Crystals that contain iridium: calculated densities of states near the Fermi level

Listed below are 11 crystals that contain iridium together with their densities of states near the Fermi level, as calculated with PBE using Quantum ESPRESSO. The geometries had been optimized with PBEsol prior to the calculations reported here. The mean atomic mass requires no calculation, since it is determined by the formula alone.

<table>
<tr><th>crystal</th><th>structure</th><th>DOS within 0.2 eV of the Fermi level (states/eV per atom)</th><th>mean atomic mass (u)</th></tr>
<tr><td>NiIrGe</td><td>P4/nmm</td><td>0.9</td><td>107.8</td></tr>
<tr><td>Ba2LaIrO6</td><td>R-3</td><td>0.4</td><td>70.2</td></tr>
<tr><td>SrIr2</td><td>cubic Laves</td><td>1.0</td><td>157.4</td></tr>
<tr><td>CoIrRuW</td><td>Pmmm</td><td>0.5</td><td>134.0</td></tr>
<tr><td>PtIr</td><td>P-3m1</td><td>1.3</td><td>193.7</td></tr>
<tr><td>PtIr</td><td>R-3m</td><td>1.3</td><td>193.7</td></tr>
<tr><td>AgIr3</td><td>Cmmm</td><td>1.5</td><td>171.1</td></tr>
<tr><td>PdPt2IrSi4</td><td>Pm</td><td>0.2</td><td>100.1</td></tr>
<tr><td>CoNi2IrGe4</td><td>Pm</td><td>0.3</td><td>82.4</td></tr>
<tr><td>NiPdIr2Ge4</td><td>Pm</td><td>0.2</td><td>105.0</td></tr>
<tr><td>TaAlNiIr</td><td>P4mm</td><td>0.5</td><td>114.7</td></tr>
</table>

A crystal with a higher density of states near the Fermi level usually also has a higher mean atomic mass, with some exceptions. Ba2LaIrO6 and NiPdIr2Ge4 run against this tendency. Ba2LaIrO6 has the higher density of states near the Fermi level of the two (0.4 states/eV per atom and 0.2 states/eV per atom), while its mean atomic mass is lower (70.2 u and 105.0 u).